Calculated change in volume per atom, distance to the site's neighbours and substitution energy of point defects in crystals that contain aluminium

The following table gives calculated values of the change in volume per atom, distance to the site's neighbours and substitution energy for 10 point defects in crystals that contain aluminium. All calculations were carried out with PET-MAD-S 1.6 in UPET.

| crystal | crystal structure | defect | change in volume (%) | mean distance to neighbours (Å) | substitution energy (eV) |
|---|---|---|---|---|---|
| Sc5AlN6 | C2/m | In-doped, cell of 24 atoms | 1.230 | 2.2655 | 4.8 |
| Al4C3 | C2/m | Pb-doped, +1.2% biaxial strain in the (11-20) plane, cell of 28 atoms | 2.137 | 2.2187 | 4.7 |
| AlGaAsP | Pmm2 | Hg-doped, cell of 32 atoms | 1.222 | 2.5417 | 2.0 |
| AlRu | CsCl type | Sn-doped, cell of 32 atoms | 2.170 | 2.7652 | 1.3 |
| LaAl6 | P4/nbm | Zr-doped, cell of 28 atoms | −6.994 | 3.1287 | 1.0 |
| Al3In | I4/mmm | Pb-doped, cell of 32 atoms | 3.287 | 3.1191 | 0.8 |
| AlGa2In2Sb5 | Cm | Hg-doped, cell of 30 atoms | −0.367 | 2.7847 | 0.8 |
| Al3In2As3P2 | R3m | Te-doped, cell of 30 atoms | 2.488 | 2.7352 | 0.4 |
| AlGa2AsN2 | P3m1 | Mg-doped, cell of 24 atoms | 1.121 | 2.1146 | −0.1 |
| Al3In2As5 | Imm2 | S-doped, cell of 30 atoms | −0.333 | 2.5774 | −0.5 |

- The substitution energy ranged from −0.5 eV for S-doped Al3In2As5 to 4.8 eV for In-doped Sc5AlN6.
- Between the substitution energy and the change in volume per atom, no clear relation could be made out for these crystals.
- The mean substitution energy was 0.4 eV for the 4 crystals that contain indium and 2.3 eV for the others.

Each defect was neutral, and its energy was taken relative to the pure elements with which atoms were exchanged.